# Calculated volume per atom and density of elemental crystals

For 7 elemental crystals, the volume per atom and density were calculated with PBEsol. The calculations were performed with VASP 6.6.1, and the results are collected in the table.

\begin{tabular}{lrrr}
\hline
crystal & structure & volume per atom (Å³) & density (g/cm³) \\
\hline
Hg & P6\_3/mmc & 23.7 & 14.0 \\
Zn & bcc & 14.4 & 7.5 \\
As & hcp & 18.4 & 6.8 \\
Ge & R-3 & 20.7 & 5.8 \\
P & hcp & 14.3 & 3.6 \\
N & P4\_332 & 7.3 & 3.2 \\
B & I4/mmm & 5.8 & 3.1 \\
\hline
\end{tabular}

The density ranges from 3.1 g/cm³ for B to 14.0 g/cm³ for Hg. The densities and volumes per atom in the table are broadly correlated: crystals with a higher density mostly show a larger volume per atom. One deviation from the trend is found when Zn is compared with Ge: with a higher density (7.5 g/cm³ against 5.8 g/cm³), Zn nevertheless has a volume per atom that is smaller (14.4 Å³ against 20.7 Å³). The relation used is ρ = 1.6605 × m/V, where m is the mean atomic mass in u, V is the volume per atom in Å³, and ρ is the density in g/cm³.